# Computed density, elastic constant C12 and elastic constant C33 for a set of crystals that contain strontium

We report the density, elastic constant C12 and elastic constant C33 of 10 crystals that contain strontium, calculated at the PET-OMat-S level with UPET.

```
crystal,structure,density (g/cm³),C12 (GPa),C33 (GPa)
Sr2HfMnO6,P4/mmm,6.42,72,309
SrHfSb2,R-3m,7.00,28,76
Sr3VMnO8,R3m,4.38,48,179
SrHfBi2Sb4,P4/mmm,8.54,51,70
SrFeReAsO6,R3,6.12,92,87
SrRhGe3,I4mm,6.57,65,112
Sr2TaFeO6,P4/mmm,6.47,81,244
Sr2VMnO6,P4/mmm,5.21,89,142
SrHfSb6,P4/mmm,7.58,55,71
Sr2MnCoO6,P4/mmm,5.50,91,177
```

SrHfBi2Sb4 shows the highest density of the set (8.54 g/cm³). At the other end lies Sr3VMnO8, with 4.38 g/cm³. A higher density is, for the most part, accompanied by a lower elastic constant C33. One exception is Sr2HfMnO6 relative to Sr2VMnO6. The density is 6.42 g/cm³ for Sr2HfMnO6 and 5.21 g/cm³ for Sr2VMnO6, but the elastic constant C33 of Sr2HfMnO6, 309 GPa, is higher than the 142 GPa of Sr2VMnO6.